# Results for crystals of space group P3m1 that contain carbon: minimum optical phonon frequency and lattice parameter a

This table collects calculated minimum optical phonon frequency and lattice parameter a for 7 crystals of space group P3m1 that contain carbon. The calculations used PET-OMat-S and were carried out in UPET 0.3.1.

| crystal | min. optical phonon at Γ (cm⁻¹) | a (Å) |
|---|---|---|
| Si6Ge7Pb2C | 18.83 | 3.9070 |
| Si2Ge3C | 68.44 | 3.7431 |
| ZrNb2CN2 | 111.20 | 3.2065 |
| TaGaGeC | -57.21 | 3.1883 |
| HfCrWC3 | 92.51 | 3.1472 |
| HfMoC | 135.39 | 3.1312 |
| TiWC | 185.90 | 3.0114 |

The largest and smallest values of lattice parameter a are found for Si6Ge7Pb2C (3.9070 Å) and TiWC (3.0114 Å) respectively. In general, a higher minimum optical phonon frequency goes with a smaller lattice parameter a in this table.

Si2Ge3C is an exception to this: its minimum optical phonon frequency is higher than that of TaGaGeC (68.44 cm⁻¹ against -57.21 cm⁻¹), yet its lattice parameter a is larger (3.7431 Å against 3.1883 Å). Averaged over the 3 crystals that contain germanium, the lattice parameter a is 3.6128 Å. For the rest of the table the mean is 3.1241 Å. In the phonon frequency table, a negative value stands for an imaginary frequency, which indicates that the structure is unstable as given.